The table gives the elastic constant C12 and density calculated for 9 crystals that contain germanium. The calculations were performed with UPET 0.3.1 at the PET-OMAD-S+D3(BJ) level.

```
crystal     structure  C12 (GPa)  density (g/cm³)
In4GeBi2Te      I-42m      35.55            6.635
Ru4Si3Ge           R3     151.02            9.132
ZnGeN2           R-3m     124.90            7.446
In4GeSb2Te      I-42m      39.08            5.824
ZnGeSb2         I-42d      44.86            5.853
Si5GeC4           I-4     118.12            3.690
MgGeN2          I-42d     102.03            4.494
Hf3Ge3N8         R-3m     131.62            9.000
Hf3Ge3N8          P-6     120.31            7.189
```

The elastic constant C12 ranges from 35.55 GPa for In4GeBi2Te to 151.02 GPa for Ru4Si3Ge. A tendency for the density to be higher in crystals whose elastic constant C12 is higher can be seen in the table.

A deviation is observed for Si5GeC4 compared with In4GeBi2Te. Its elastic constant C12 is higher (118.12 GPa against 35.55 GPa), but its density (3.690 g/cm³) is lower than that of In4GeBi2Te (6.635 g/cm³). A similar elastic constant C12 does not imply a similar density, as shown by Si5GeC4 (118.12 GPa, 3.690 g/cm³) and Hf3Ge3N8 (P-6) (120.31 GPa, 7.189 g/cm³).